The table lists 8 films with (100) faces that contain iridium. For each, the work function and density of states near the Fermi level come from PBEsol calculations run in VASP 6.6.1. Structure relaxation was done earlier, with PBE.

```
crystal	crystal structure	film	work function (eV)	DOS within 0.2 eV of the Fermi level (states/eV per atom)
LaIrGe3(100)	I4mm	8.9 Å	4.190	0.45
PdIr2(100)	I4/mmm	6.9 Å	4.939	1.82
PdIrGe(100)	P4/nmm	7.8 Å	4.964	0.70
TaIrSi2(100)	Pmn2_1	8.3 Å	4.773	0.57
LaIrSi3(100)	I4mm	6.4 Å	4.069	0.39
NiIrGe2(100)	Pmn2_1	7.3 Å	4.743	0.60
IrSi(100)	Pnma	8.4 Å	5.072	0.65
LaIr2Si2(100)	I4/mmm	8.3 Å	4.109	0.44
```

IrSi(100) has the largest work function in the table (5.072 eV). The smallest work function belongs to LaIrSi3(100) (4.069 eV). In most cases, the crystal with the higher density of states near the Fermi level also has the larger work function. Compare PdIr2(100) with IrSi(100): density of states near the Fermi level 1.82 states/eV per atom against 0.65 states/eV per atom, work function 4.939 eV against 5.072 eV. The density of states near the Fermi level of PdIr2(100) is higher, and still its work function is smaller. Of the crystals, 3 contain lanthanum. Their mean work function is 4.123 eV, that of the others 4.898 eV.